Data set on crystals of two elements: elastic constant C11 and bulk modulus

For 9 crystals of two elements, the elastic constant C11 and bulk modulus were computed with PET-MAD-S 1.6 using UPET, and the results are collected in the following table.

| crystal | structure | C11 (GPa) | bulk modulus (GPa) |
|---|---|---|---|
| NbN | I4_1md | 643.85 | 297.81 |
| GeO2 | P4_2/mnm | 317.59 | 236.98 |
| SO3 | R-3c | 447.41 | 208.01 |
| HfRu | CsCl type | 322.32 | 152.11 |
| InN | wurtzite | 220.56 | 139.30 |
| Al2Pd | antifluorite | 154.22 | 115.82 |
| InF3 | ReO3 type | 245.44 | 99.63 |
| ZnSe2 | Pa-3 | 95.67 | 63.22 |
| Cs2Se | P6_3/mmc | 32.95 | 17.38 |

The elastic constants C11 range from 32.95 GPa for Cs2Se to 643.85 GPa for NbN. A broad positive relation between elastic constant C11 and bulk modulus is observed: a higher elastic constant C11 mostly goes with a higher bulk modulus. Compare SO3 and GeO2: the elastic constant C11 is higher for SO3 (447.41 GPa against 317.59 GPa), whereas the bulk modulus of SO3 is lower (208.01 GPa against 236.98 GPa). This does not follow the tendency.